# Crystals of three elements: Young's modulus, minimum optical phonon frequency, elastic constant C44 and heat capacity at 300 K

The Young's modulus, minimum optical phonon frequency, elastic constant C44 and heat capacity at 300 K shown here were calculated for 15 crystals of three elements with VASP 6.6.1 at the PBEsol level.

| crystal | structure | Young's modulus (GPa) | min. optical phonon at Γ (cm⁻¹) | C44 (GPa) | isobaric heat capacity at 300 K (J/(K·mol of atoms)) |
|---|---|---|---|---|---|
| NbAlRh2 | P4/mmm | 295.71 | 135.39 | 134.19 | 23.56 |
| TaRuW2 | F-43m | 325.33 | 132.54 | 125.80 | 24.66 |
| AlPt5P | P4/mmm | 230.17 | 69.14 | 76.55 | 24.15 |
| Al2InN3 | P3m1 | 219.63 | 105.21 | 68.88 | 17.08 |
| LuPtSb | half-Heusler | 142.50 | 140.11 | 59.20 | 24.56 |
| SrAu2Si2 | I4/mmm | 118.16 | 59.32 | 56.99 | 24.34 |
| HfZnAu2 | Heusler | 65.60 | 86.77 | 49.26 | 25.29 |
| Be2CdS3 | I-4m2 | 102.30 | 85.52 | 46.49 | 20.25 |
| YPtBi | half-Heusler | 118.48 | 116.32 | 45.67 | 24.61 |
| Li2MgIn | Heusler | 57.01 | 146.82 | 44.09 | 23.43 |
| In2AsP | I-42d | 75.40 | 55.01 | 39.01 | 23.27 |
| ZnCd3S4 | P-43m | 56.80 | 54.37 | 30.13 | 23.05 |
| RbCu4S3 | P4/mmm | 60.68 | 61.80 | 24.44 | 25.06 |
| ScAgO2 | P6_3/mmc | 109.55 | 42.36 | 12.90 | 20.25 |
| KMgSb | P4/nmm | 37.91 | 75.30 | 11.48 | 24.52 |

- TaRuW2 has the highest Young's modulus in the table (325.33 GPa), and KMgSb has the lowest Young's modulus (37.91 GPa).
- Crystals with higher elastic constants C44 mostly have higher Young's moduli as well.
- Compare Li2MgIn and ScAgO2. With 44.09 GPa, the elastic constant C44 of Li2MgIn is higher than the 12.90 GPa of ScAgO2, yet its Young's modulus, 57.01 GPa, is lower than 109.55 GPa.
- A further case is HfZnAu2 against YPtBi. Although HfZnAu2 has the higher elastic constant C44 (49.26 GPa versus 45.67 GPa), its Young's modulus is lower, at 65.60 GPa compared with 118.48 GPa for YPtBi.
- A mean Young's modulus of 248.50 GPa holds for the 3 crystals that contain aluminium. The rest average 105.81 GPa.